Computed density and volume per atom for elemental crystals

This table brings together 8 elemental crystals and reports their density and volume per atom, which we compute with r2SCAN in the unnamed plane-wave code.

| crystal | structure | density (g/cm³) | volume per atom (Å³) |
|---|---|---|---|
| C | Cmm2 | 3.5 | 5.64 |
| C | P6_3mc | 2.2 | 9.20 |
| V | bcc | 6.4 | 13.27 |
| Ge | Imma | 6.5 | 18.66 |
| Nb | I4_1/amd | 8.1 | 19.00 |
| Sc | fcc | 3.0 | 25.19 |
| Lu | P6/mmm | 10.1 | 28.90 |
| Cs | R-3m | 1.8 | 125.37 |

At the top of the range in density stands Lu with 10.1 g/cm³. At the bottom stands Cs with 1.8 g/cm³. Knowing the volume per atom of a crystal here tells little about its density. The density follows from two quantities, the mean atomic mass and the volume per atom. Dividing the first, in u, by the second, in Å³, and multiplying by 1.6605 yields g/cm³.